The maximum atomic spin moment and substitution energy shown for these 9 point defects in crystals that contain oxygen come from PBE+D3(BJ) calculations run in VASP 6.6.1.

| crystal | crystal structure | defect | max. spin moment of an atom (μB) | substitution energy (eV) |
|---|---|---|---|---|
| LiHO | P4/nmm | Pb-doped, −1% biaxial strain in the (001) plane, cell of 24 atoms | 0.20 | 6.3 |
| HfO2 | CdI2 type | As-doped, cell of 27 atoms | 0.28 | 6.5 |
| HfSnO4 | P-3m1 | P-doped, cell of 24 atoms | 0.28 | 4.7 |
| SbOF | Pnma | Se-doped, cell of 24 atoms | 0.38 | 4.6 |
| MgAl2SiO6 | P-3m1 | Au-doped, cell of 40 atoms | 0.49 | 8.7 |
| Sb2O5 | Cmcm | N-doped, cell of 42 atoms | 0.52 | 4.2 |
| VWO4 | P-6m2 | As-doped, cell of 24 atoms | 0.54 | 4.4 |
| NiO2 | P-3m1 | Co-doped, −0.5% biaxial strain in the (0001) plane, cell of 27 atoms | 0.68 | −0.5 |
| CrO3 | Ama2 | Cl-doped, cell of 32 atoms | 0.89 | 0.7 |

The largest maximum atomic spin moment is found for Cl-doped CrO3 and the smallest for Pb-doped LiHO, with 0.89 μB and 0.20 μB. As a rule, the maximum atomic spin moment is smaller where the substitution energy is higher, with some exceptions. Compared with P-doped HfSnO4, Au-doped MgAl2SiO6 has the higher substitution energy (8.7 eV against 4.7 eV) and still the larger maximum atomic spin moment (0.49 μB against 0.28 μB).

The defects carry no charge, and the energies assume exchange of atoms with the pure elements.